18 crystals of space group P1 are listed below with their mean nearest-neighbour distance and band gap. All values were calculated with PBE in VASP 6.6.1.

| crystal | mean nearest-neighbour distance (Å) | band gap (eV) |
|---|---|---|
| Nb8As7P | 2.5974 | 0.000 |
| GaIn3Se5S | 2.6149 | 0.000 |
| PdPt3Bi3Sb5 | 2.7320 | 0.000 |
| ZrHfNbNiSi4 | 2.4791 | 0.000 |
| GeSnTeSe | 2.7505 | 0.219 |
| Al2GaInSb4 | 2.7136 | 0.235 |
| Pb4AsTe2Br | 3.0797 | 0.258 |
| HgCdTe2 | 2.7952 | 0.337 |
| Bi6Sb2AsPCl2O8 | 2.3506 | 0.998 |
| ScGaIn2N4 | 2.0556 | 1.080 |
| Al3GaIn2P2N4 | 2.0476 | 1.381 |
| Sc5Ga2InN8 | 2.0493 | 1.427 |
| MgSiGeSnN4 | 1.9025 | 1.626 |
| CsRbLu2Se4 | 3.0083 | 1.961 |
| Mg4HfSi2SnN8 | 1.9157 | 2.321 |
| Sc2Al3InN6 | 1.9543 | 2.712 |
| WO3 | 1.8266 | 2.717 |
| ZrSi2SnO8 | 1.7399 | 3.319 |

Range of the mean nearest-neighbour distance: from 1.7399 Å for ZrSi2SnO8 to 3.0797 Å for Pb4AsTe2Br. A larger mean nearest-neighbour distance mostly goes with a smaller band gap in this table. CsRbLu2Se4 runs against this: its mean nearest-neighbour distance is larger than that of ZrHfNbNiSi4 (3.0083 Å against 2.4791 Å), yet its band gap is larger (1.961 eV against 0.000 eV).